Crystals with the cubic perovskite structure compared by lattice parameter a and elastic constant C44

Using SevenNet-0 as implemented in SevenNet, we obtain the lattice parameter a and elastic constant C44 of 11 crystals with the cubic perovskite structure, shown in the table.

```
crystal	a (Å)	C44 (GPa)
BaGeO3	3.984	123.26
PbTiO3	3.972	85.00
BaSnO3	4.187	82.57
TiGeO3	3.879	75.03
SrSnO3	4.113	71.62
LaCuO3	3.872	67.56
KMgF3	4.054	44.07
RbMgF3	4.130	42.66
CsCdF3	4.568	20.08
CsGaCl3	5.220	14.30
CsTlBr3	5.876	4.69
```

The lattice parameter a and the elastic constant C44 run in opposite directions, with a larger lattice parameter a generally going with a lower elastic constant C44. The tendency does not hold for BaGeO3 and LaCuO3. With a lattice parameter a of 3.984 Å, BaGeO3 exceeds LaCuO3 (3.872 Å) in this respect, but its elastic constant C44 of 123.26 GPa is higher than that of LaCuO3, which is 67.56 GPa. BaSnO3 also departs from the trend. It has the larger lattice parameter a (4.187 Å against 4.054 Å for KMgF3), yet its elastic constant C44 is higher (82.57 GPa against 44.07 GPa). Although the lattice parameter a of BaGeO3 (3.984 Å) is close to that of KMgF3 (4.054 Å), the two differ clearly in elastic constant C44, with 123.26 GPa and 44.07 GPa.